# Crystals that contain strontium: band gaps

Calculations with r2SCAN in VASP provided the band gaps of 10 crystals that contain strontium, which are summarized in the table below. Structural relaxation had been done separately, with PBEsol, prior to the calculations reported here. The mean atomic mass listed in the table is not a calculated result. It follows directly from the chemical formula.

| crystal | mean atomic mass (u) | band gap (eV) |
|---|---|---|
| SrZn2SbAs (P3m1) | 83 | 0.0 |
| SrLa (P4/mmm) | 113 | 0.0 |
| SrCaSn2O6 (P4/mmm) | 46 | 2.3 |
| SrSeO4 (F-43m) | 38 | 3.6 |
| BaSr3Mg2P3Cl3 (Cm) | 54 | 0.8 |
| Sr2ZrHfO6 (P4/mmm) | 54 | 4.0 |
| Sr2ScNbO6 (Amm2) | 41 | 1.9 |
| Sr2SO (P4/mmm) | 56 | 2.6 |
| SrEuSi3Ge (Imm2) | 66 | 0.0 |
| Sr2HfRuO6 (I4/m) | 55 | 0.0 |

The 6 crystals that contain oxygen have a mean band gap of 2.4 eV, the others one of 0.2 eV. When the crystals are compared pairwise, the one with the larger band gap mostly has the lower mean atomic mass. Against this trend, Sr2ZrHfO6 has a larger band gap than Sr2ScNbO6 (4.0 eV versus 1.9 eV), and still the mean atomic mass of Sr2ZrHfO6 is higher: 54 u against 41 u.

Not every crystal considered here is necessarily one that can be made. The calculations do not decide this, and some of the structures exist only on paper.